The table lists 6 crystals that contain fluorine with their effective electron mass, effective hole mass and band gap, all calculated with PBE+D3(BJ) in GPAW.

| crystal | structure | electron mass (mₑ) | hole mass (mₑ) | band gap (eV) |
|---|---|---|---|---|
| CaClF | P3m1 | 1.321 | 2.3 | 4.678 |
| NaLi2F3 | Immm | 0.716 | 2.3 | 7.596 |
| BiTeF | P6_3mc | 0.264 | 0.4 | 1.041 |
| CaCdF4 | P4/nmm | 0.634 | 1.2 | 2.369 |
| BrF3 | Cmc2_1 | 1.555 | 2.2 | 2.036 |
| BaLiTeF | P4/nmm | 0.495 | 0.7 | 2.617 |

Sorting by band gap roughly sorts by effective hole mass as well, in the same direction. Compare BaLiTeF and BrF3: the band gap is 2.617 eV for BaLiTeF and 2.036 eV for BrF3, while the effective hole mass is 0.7 mₑ and 2.2 mₑ. So here the larger band gap goes with the smaller effective hole mass. The band gap is largest for NaLi2F3 (7.596 eV) and smallest for BiTeF (1.041 eV).

As a rule, PBE+D3(BJ) underestimates band gaps relative to measured values.